**Table of ionisation energy, minimum direct gap and electron affinity for films with (100) faces that contain oxygen**

We calculated the ionisation energy, minimum direct gap and electron affinity of 8 films with (100) faces that contain oxygen with optB86b-vdW in VASP. The results are collected in the table below. Before these calculations, the structures had been relaxed with PBEsol, which is a different method.

| crystal | crystal structure | film | ionisation energy (eV) | minimum direct gap (eV) | electron affinity (eV) |
|---|---|---|---|---|---|
| AlIn2Cu3O6(100) | – | 14 Å, O at the surface | 5.9 | 0.203 | 5.68 |
| Ga2O3(100) | C2/m | 11.9 Å | 7.2 | 2.295 | 4.93 |
| TiO2(100) | P4_2/mnm | 4.6 Å | 8.2 | 3.276 | 4.90 |
| YNbO4(100) | P2_1 | 15.3 Å | 7.0 | 2.618 | 4.41 |
| YVO4(100) | I4_1/amd | 7.1 Å | 7.5 | 3.270 | 4.39 |
| Sr2SeO3(100) | – | 10 Å, Se at the surface | 5.1 | 1.340 | 3.79 |
| Sr2SO3(100) | – | 10 Å, S at the surface | 5.3 | 1.801 | 3.50 |
| SrO2(100) | – | 10 Å, O at the surface | 4.2 | 2.228 | 1.99 |

In general, the ionisation energy is higher where the minimum direct gap is larger, although there are exceptions. Compare SrO2(100) and AlIn2Cu3O6(100). SrO2(100) has the larger minimum direct gap, 2.228 eV against 0.203 eV. Its ionisation energy, however, is lower: 4.2 eV against 5.9 eV. TiO2(100) has the largest minimum direct gap, 3.276 eV. AlIn2Cu3O6(100) has the smallest, 0.203 eV.